**Calculated net spin moment per atom and degree of spin polarisation near the Fermi level of crystals of three elements**

In this round I calculated net spin moment per atom and degree of spin polarisation near the Fermi level for 9 crystals of three elements using SIESTA with LDA, and I list the values here. I did not relax the structures in this step. They come from an earlier relaxation with r2SCAN. The column of mean atomic mass is derived from the formula of each crystal rather than calculated.

```
crystal,structure,net moment per atom (μB),degree of spin polarisation (%),mean atomic mass (u)
BaMn3O4,Cmmm,1.38,56.6,46
Co6NiPt,P-6m2,1.35,53.5,76
FeNi6Pd,P4/mmm,0.83,66.8,64
MnNi6Pd,P4/mmm,0.81,32.6,64
FeHO2,Pmn2_1,0.79,52.4,22
Mg2FeBr6,Fm-3m,0.43,24.6,65
Zr4CrN5,I4/m,0.27,23.7,49
BaNi3O4,Cmmm,0.19,44.5,47
CaRhO3,Cmcm,0.12,10.2,38
```

On the whole, a larger net spin moment per atom is mostly found in the crystals whose degree of spin polarisation near the Fermi level is higher. I note an exception in BaNi3O4 compared with Mg2FeBr6: its degree of spin polarisation near the Fermi level is higher (44.5 % versus 24.6 %), while its net spin moment per atom is smaller (0.19 μB versus 0.43 μB). The degree of spin polarisation near the Fermi level ranges from 10.2 % for CaRhO3 to 66.8 % for FeNi6Pd.